Gap between filled and empty levels and maximum atomic spin moment of point defects in crystals that contain molybdenum

The table below lists the gap between filled and empty levels and maximum atomic spin moment of 11 point defects in crystals that contain molybdenum. All values were calculated with PBEsol in VASP.

```
crystal,crystal structure,defect,gap between filled and empty levels (eV),max. spin moment of an atom (μB)
Mg2TaMoO6,R3,"Mg-on-Ta antisite, cell of 40 atoms",0.061,2.26
MoTe2,–,"Mo-on-Te antisite, sheet, cell of 36 atoms",0.187,1.10
Zr2WMoO10,Cm,5% N,0.495,0.40
K3Mo2IO7,P6_3/mmc,"Nb-doped, cell of 26 atoms",0.487,0.34
W2MoSe3S3,–,"Br-doped, sheet, cell of 27 atoms",0.099,0.32
W3MoO12,P4,"W vacancy (site 3 of 3), cell of 31 atoms",0.083,0.30
Mg3MoN4,Pmn2_1,"Ga-doped, cell of 32 atoms",0.000,0.17
MoS2,–,"4.17% P, sheet",0.045,0.16
MgZnMo2O8,P2,"V-doped, cell of 24 atoms",0.000,0.16
CaCdMo2O8,I-4,"Ta-doped, cell of 24 atoms",0.000,0.11
MoPO5,P4/n,"P vacancy, cell of 27 atoms",0.000,0.10
```

The maximum atomic spin moment and the gap between filled and empty levels tend to increase together. The tendency does not hold for the Mg-on-Ta antisite in Mg2TaMoO6 and Nb-doped K3Mo2IO7: the Mg-on-Ta antisite in Mg2TaMoO6 has the larger maximum atomic spin moment, 2.26 μB against 0.34 μB, but a smaller gap between filled and empty levels, 0.061 eV against 0.487 eV.